**Effective electron mass, bulk modulus and Debye temperature across crystals of space group I-4m2**

We calculated effective electron mass, bulk modulus and Debye temperature for 6 crystals of space group I-4m2 with PBEsol, using VASP 6.6.1. The table gives the results.

```
crystal     electron mass (mₑ)  bulk modulus (GPa)  elastic Debye temperature (K)
Mg3Hg2Se5                  0.1               48.97                          185.2
AlIn2SbP2                  0.1               62.39                          277.1
Mg3Be2Se4S                 0.3               60.57                          306.5
MgZn4O5                    0.2              140.03                          414.1
LaYV2O8                    1.2              125.22                          420.7
Ti2SiGeO8                  3.8              227.34                          698.9
```

Ti2SiGeO8 has the highest bulk modulus in the table, 227.34 GPa. The lowest bulk modulus, 48.97 GPa, belongs to Mg3Hg2Se5. The Debye temperature and the bulk modulus largely follow each other: a higher Debye temperature usually comes with a higher bulk modulus. The trend does not hold for Mg3Be2Se4S and AlIn2SbP2. With 306.5 K against 277.1 K, the Debye temperature of Mg3Be2Se4S is higher, while its bulk modulus, 60.57 GPa against 62.39 GPa, is lower.